Below, density of states near the Fermi level, outward shift of the neighbours and defect formation energy for 15 point defects in crystals that contain lithium. All of it was calculated in GPAW at the PBEsol level.

<table>
<tr><th>crystal</th><th>crystal structure</th><th>defect</th><th>DOS within 0.4 eV of the Fermi level (states/eV per atom)</th><th>mean outward shift of neighbours (Å)</th><th>defect formation energy (eV)</th></tr>
<tr><td>Li4RhH4</td><td>I4/m</td><td>Rh vacancy, cell of 35 atoms</td><td>0.124</td><td>0.41</td><td>1.67</td></tr>
<tr><td>Li3Pb</td><td>Fm-3m</td><td>Pb vacancy, cell of 31 atoms</td><td>0.326</td><td>0.03</td><td>1.49</td></tr>
<tr><td>Li2InIr</td><td>F-43m</td><td>In-on-Li antisite (next to 4 Ir and 4 Li), cell of 32 atoms</td><td>0.335</td><td>0.02</td><td>-0.55</td></tr>
<tr><td>Li3Ga2</td><td>R-3m</td><td>Ga-on-Li antisite (next to 8 Ga and 6 Li), cell of 35 atoms</td><td>0.208</td><td>0.01</td><td>0.21</td></tr>
<tr><td>LiTa2S4</td><td>–</td><td>S vacancy (6-fold site), sheet, cell of 27 atoms</td><td>0.383</td><td>0.00</td><td>3.91</td></tr>
<tr><td>Li2Ga2SiGe</td><td>P-4m2</td><td>Ga-on-Si antisite, cell of 24 atoms</td><td>0.107</td><td>0.00</td><td>-0.26</td></tr>
<tr><td>Li2Ga</td><td>Cmcm</td><td>Ga-on-Li antisite (8-fold site), cell of 36 atoms</td><td>0.227</td><td>-0.01</td><td>-0.30</td></tr>
<tr><td>Li2Si</td><td>R-3m</td><td>Li vacancy (13-fold site), cell of 23 atoms</td><td>0.191</td><td>-0.04</td><td>0.91</td></tr>
<tr><td>LiGa2Ir</td><td>I4/mmm</td><td>Li vacancy, +1.5% biaxial strain in the (001) plane, cell of 31 atoms</td><td>0.400</td><td>-0.05</td><td>0.72</td></tr>
<tr><td>Li3Ag</td><td>Fm-3m</td><td>Ag vacancy, cell of 31 atoms</td><td>0.370</td><td>-0.05</td><td>0.82</td></tr>
<tr><td>LiGaAg2</td><td>Heusler</td><td>Ga vacancy, cell of 31 atoms</td><td>0.275</td><td>-0.08</td><td>1.57</td></tr>
<tr><td>LiPd2Sn</td><td>Heusler</td><td>Pd vacancy, cell of 31 atoms</td><td>0.379</td><td>-0.09</td><td>0.94</td></tr>
<tr><td>Li4GaAu2As</td><td>R3m</td><td>Ga vacancy, cell of 31 atoms</td><td>0.225</td><td>-0.14</td><td>1.54</td></tr>
<tr><td>LiPd2Ge</td><td>Heusler</td><td>Pd vacancy, cell of 31 atoms</td><td>0.390</td><td>-0.15</td><td>0.79</td></tr>
<tr><td>LiAl</td><td>Fd-3m</td><td>Al vacancy, cell of 31 atoms</td><td>0.191</td><td>-0.21</td><td>0.84</td></tr>
</table>

The highest defect formation energy belongs to the S vacancy in LiTa2S4, at 3.91 eV, and the lowest defect formation energy to the In-on-Li antisite in Li2InIr, at -0.55 eV. Sorting by outward shift of the neighbours does not put the defect formation energy in any recognisable order. Each defect is neutral, and the energies count atoms as exchanged with the pure elements.